# The band gaps of crystals that contain tellurium from calculation

Below are the band gaps of 6 crystals that contain tellurium. They were calculated, not measured. The method was SCAN, and the program was VASP 6.6.1. The crystal structures had been relaxed with PBEsol before these calculations. The mean atomic mass depends only on the formula. It is not an output of the calculations.

| crystal | band gap (eV) | mean atomic mass (u) |
|---|---|---|
| CdSn2TeSe2 (C2) | 0.00 | 105.90 |
| GeSnTe2 (R3m) | 0.27 | 111.63 |
| In2TeS (P2_1/m) | 0.69 | 97.32 |
| MoTe2 (Pnnm) | 0.00 | 117.05 |
| SnPbTeS (R3m) | 0.21 | 121.39 |
| CuTe (P6_3/mmc) | 0.00 | 95.57 |

The band gap and the mean atomic mass show no clear relation in this table.